Listed below are the distance to the site's neighbours and change in volume per atom of 18 point defects in crystals that contain carbon. All values were obtained from SevenNet-l3i5 calculations in SevenNet.

<table>
<tr><th>crystal</th><th>crystal structure</th><th>defect</th><th>mean distance to neighbours (Å)</th><th>change in volume (%)</th></tr>
<tr><td>NaC</td><td>I4_1/acd</td><td>12.5% Sr</td><td>2.760</td><td>5.9</td></tr>
<tr><td>Na2MgC2O6</td><td>R-3</td><td>Cl-doped, cell of 44 atoms</td><td>1.856</td><td>4.9</td></tr>
<tr><td>Ti7CN6</td><td>R-3m</td><td>14.3% Zr</td><td>2.259</td><td>3.7</td></tr>
<tr><td>C</td><td>diamond</td><td>Si-doped, cell of 54 atoms</td><td>1.715</td><td>2.3</td></tr>
<tr><td>SiC</td><td>R3m</td><td>12.5% Al</td><td>2.000</td><td>1.7</td></tr>
<tr><td>Si4SnC5</td><td>P3m1</td><td>Bi-doped, cell of 40 atoms</td><td>2.269</td><td>1.2</td></tr>
<tr><td>Hf3Al4C6</td><td>R-3m</td><td>6.25% Sn</td><td>2.180</td><td>1.2</td></tr>
<tr><td>ZrC</td><td>P6_3/mmc</td><td>B-doped, cell of 32 atoms</td><td>2.351</td><td>0.9</td></tr>
<tr><td>NbW2CN2</td><td>P3m1</td><td>Hf-doped, cell of 24 atoms</td><td>2.297</td><td>0.7</td></tr>
<tr><td>Ti2TaSiC2</td><td>P-6m2</td><td>25% W</td><td>2.201</td><td>0.5</td></tr>
<tr><td>ZrTaCN</td><td>R3m</td><td>25% Nb, +4.5% biaxial strain in the (0001) plane</td><td>2.308</td><td>0.2</td></tr>
<tr><td>Hf2CN</td><td>P4/mmm</td><td>O-doped, cell of 32 atoms</td><td>2.345</td><td>0.0</td></tr>
<tr><td>TaMoC2</td><td>P-6m2</td><td>Nb-doped, cell of 36 atoms</td><td>2.259</td><td>0.0</td></tr>
<tr><td>HfNbCN</td><td>R3m</td><td>Mo-doped, cell of 28 atoms</td><td>2.233</td><td>-0.1</td></tr>
<tr><td>TaVC2</td><td>R-3m</td><td>Mo-doped, cell of 28 atoms</td><td>2.209</td><td>-0.2</td></tr>
<tr><td>Si2GeSnC2</td><td>P3m1</td><td>8.33% Ga</td><td>2.456</td><td>-0.2</td></tr>
<tr><td>Zr4CN3</td><td>R-3m</td><td>25% Hf</td><td>2.253</td><td>-1.2</td></tr>
<tr><td>Si5C</td><td>P3m1</td><td>Co-doped, cell of 24 atoms</td><td>2.172</td><td>-1.8</td></tr>
</table>

Sorting the crystals by distance to the site's neighbours does not produce any clear ordering in change in volume per atom. NaC with 12.5% Sr has the largest change in volume per atom of all entries, 5.9 %, while Co-doped Si5C has the smallest change in volume per atom, -1.8 %. Ti7CN6 with 14.3% Zr and Zr4CN3 with 25% Hf have nearly the same distance to the site's neighbours (2.259 Å and 2.253 Å) but clearly different values of change in volume per atom (3.7 % and -1.2 %).